Computed density of states near the Fermi level, mean nearest-neighbour distance and surface energy for films that contain nitrogen

We calculated the density of states near the Fermi level, mean nearest-neighbour distance and surface energy of 11 films that contain nitrogen. The method was PBEsol, and the runs were done in SIESTA.

| crystal | crystal structure | film | DOS within 0.2 eV of the Fermi level (states/eV per atom) | mean nearest-neighbour distance (Å) | surface energy (J/m²) |
|---|---|---|---|---|---|
| TiN(110) | rock salt | 9.0 Å | 0.379 | 2.0399 | 3.1 |
| Ca2N(11-20) | R-3m | 8.9 Å | 0.246 | 2.2687 | 1.1 |
| RuAsN(100) | Pmn2_1 | 8.5 Å | 0.493 | 1.9584 | 1.7 |
| TiWN2(10-10) | P-3m1 | 4.9 Å | 0.508 | 2.0423 | 2.4 |
| ZrTiN2(110) | P4/mmm | 4.5 Å | 0.419 | 2.1178 | 1.6 |
| Nb3CN2(010) | Amm2 | 4.6 Å | 1.162 | 2.0252 | 3.5 |
| TiMoN(110) | I4_1md | 4.4 Å | 0.993 | 1.9575 | 3.2 |
| Al2RuN3(010) | Pmmn | 4.2 Å | 0.422 | 2.0059 | 1.7 |
| AlInSbN(11-20) | P3m1 | 9.7 Å | 0.122 | 2.1307 | 0.3 |
| TaNbCN(100) | Pmm2 | 7.8 Å | 0.467 | 2.1233 | 3.1 |
| Nb2CN(10-10) | P-3m1 | 7.8 Å | 0.484 | 2.1504 | 2.7 |

Put the density of states near the Fermi level next to the surface energy. Where the density of states near the Fermi level is higher, the surface energy is mostly higher as well. Compare RuAsN(100) with TiN(110). The density of states near the Fermi level is 0.493 states/eV per atom for RuAsN(100) and 0.379 states/eV per atom for TiN(110). The surface energy is 1.7 J/m² for RuAsN(100) and 3.1 J/m² for TiN(110). So here the trend breaks, since the surface energy of RuAsN(100) is lower. In the table, Nb3CN2(010) has the highest density of states near the Fermi level. That value is 1.162 states/eV per atom. At the other end sits AlInSbN(11-20), with 0.122 states/eV per atom.